Effective electron mass, band gap and effective hole mass computed for a set of crystals that contain arsenic

Below are the calculated effective electron mass, band gap and effective hole mass of 8 crystals that contain arsenic. The calculations used PBE as implemented in GPAW 26.7.0. The mean atomic mass depends only on the formula of a crystal and is therefore not part of the calculated results.

\begin{tabular}{lrrrr}
\hline
crystal & electron mass (mₑ) & mean atomic mass (u) & band gap (eV) & hole mass (mₑ) \\
\hline
Tl3AsS3 (R3m) & 0.480 & 112.0 & 1.2 & 1.0 \\
Sb2As2Te5Se (Pm) & 0.255 & 111.0 & 0.4 & 0.1 \\
Al2InAs3 (I-4m2) & 0.062 & 65.6 & 0.9 & 0.1 \\
Ga3As2P (P6\_3mc) & 0.039 & 65.0 & 0.5 & 0.1 \\
Al3GaSbAs3 (R3m) & 0.079 & 62.1 & 0.6 & 0.1 \\
Mg2SiSnAs4 (C2) & 0.082 & 61.9 & 0.8 & 0.2 \\
AlGa5As4P2 (R3) & 0.069 & 61.4 & 0.7 & 0.1 \\
BAs (zinc blende) & 0.296 & 42.9 & 1.2 & 0.2 \\
\hline
\end{tabular}

In most pairs of crystals, the one with the larger effective hole mass also has the larger effective electron mass. A departure from this pattern is seen for Mg2SiSnAs4 and Sb2As2Te5Se. Their effective hole masses are 0.2 mₑ and 0.1 mₑ, so Mg2SiSnAs4 has the larger effective hole mass, but the effective electron masses are 0.082 mₑ and 0.255 mₑ, so the effective electron mass of Mg2SiSnAs4 is smaller. Among the 3 crystals that contain gallium, the effective electron mass averages 0.062 mₑ. For the remaining crystals, the average is 0.235 mₑ.